These are my HSEsol results from VASP for 10 films that contain oxygen, listing the band gap, ionisation energy and electron affinity of each. For the structures I used PBEsol relaxations done in advance, with a different method from the one used here.

```
crystal	crystal structure	film	band gap (eV)	ionisation energy (eV)	electron affinity (eV)
TiSiO4(010)	Cmmm	9.5 Å	1.94	8.47	6.525
Lu2O3(10-11)	P-3m1	8.1 Å	4.82	6.65	1.829
TiO2(100)	P4_2/mnm	9.2 Å	3.97	8.82	4.857
LaNbSi2O8(100)	I-4m2	6.9 Å	4.05	8.37	4.313
KBrO3(11-20)	R3m	5.9 Å	6.06	7.77	1.706
TiGe2O6(001)	C2	11.6 Å	5.28	9.62	4.342
Sc2BiBrO4(101)	P4/mmm	10.8 Å	3.76	6.30	2.541
HfO2(001)	P2_1/c	10.3 Å	5.26	8.26	2.998
CdO(11-20)	wurtzite	5.4 Å	2.06	6.74	4.678
BaZnSO(100)	Cmcm	9.8 Å	3.21	5.33	2.120
```

Of all the entries, TiSiO4(010) comes out with the largest electron affinity (6.525 eV), while the smallest electron affinity belongs to KBrO3(11-20) (1.706 eV). In general, the ionisation energy and the electron affinity go up together here. Where the ionisation energy is higher, the electron affinity tends to be larger too. It doesn't hold for every pair. For KBrO3(11-20) I get an ionisation energy of 7.77 eV and an electron affinity of 1.706 eV, for Sc2BiBrO4(101) an ionisation energy of 6.30 eV and an electron affinity of 2.541 eV, so KBrO3(11-20) has the higher ionisation energy but its electron affinity is smaller. I also see this with LaNbSi2O8(100) compared to CdO(11-20). The ionisation energy of LaNbSi2O8(100) is higher, 8.37 eV against 6.74 eV, while its electron affinity is smaller, 4.313 eV against 4.678 eV. Averaged over the 3 crystals that contain titanium, the electron affinity is 5.241 eV. For the rest it is 2.884 eV. With an ionisation energy of 8.47 eV for TiSiO4(010) and 8.37 eV for LaNbSi2O8(100), the two are close, yet the electron affinity comes out at 6.525 eV and 4.313 eV.